## Crystals that contain sulfur: formation energy, minimum optical phonon frequency and maximum zone-centre phonon frequency without LO shift

The formation energy, minimum optical phonon frequency and maximum zone-centre phonon frequency without LO shift of 7 crystals that contain sulfur are given in the table below. None of these values is measured: each was calculated with vdW-DF-C09 in SIESTA.

```
crystal     structure  formation energy (eV/atom)  min. optical phonon at Γ (cm⁻¹)  max. phonon at Γ, no LO shift (cm⁻¹)
Sn2Se3S          Fmm2                      -0.335                            -52.8                                   326
Pb2Se3S          Fmm2                      -0.411                            -38.4                                   338
ZnS            P6_3mc                      -0.906                             68.9                                   344
Ga2Cu2SeS3         C2                      -0.654                             61.1                                   347
MgZn2SeS2        P3m1                      -0.981                             61.7                                   366
Ca2SO          P4/mmm                      -2.636                           -149.4                                   372
TaSO             Cmmm                      -2.012                             93.1                                   637
```

Of the crystals in the table, Sn2Se3S has the highest formation energy (-0.335 eV/atom) and Ca2SO has the lowest formation energy (-2.636 eV/atom). The data suggest that the maximum zone-centre phonon frequency without LO shift tends to decrease as the formation energy increases, even if not every crystal follows this. Ga2Cu2SeS3 and ZnS are a case where the tendency fails, since Ga2Cu2SeS3 has the higher formation energy (-0.654 eV/atom compared with -0.906 eV/atom) but a maximum zone-centre phonon frequency without LO shift that is higher (347 cm⁻¹ compared with 344 cm⁻¹).

Where the table gives a negative phonon frequency, this is to be understood as an imaginary one, and it implies that the crystal is not stable in the structure shown.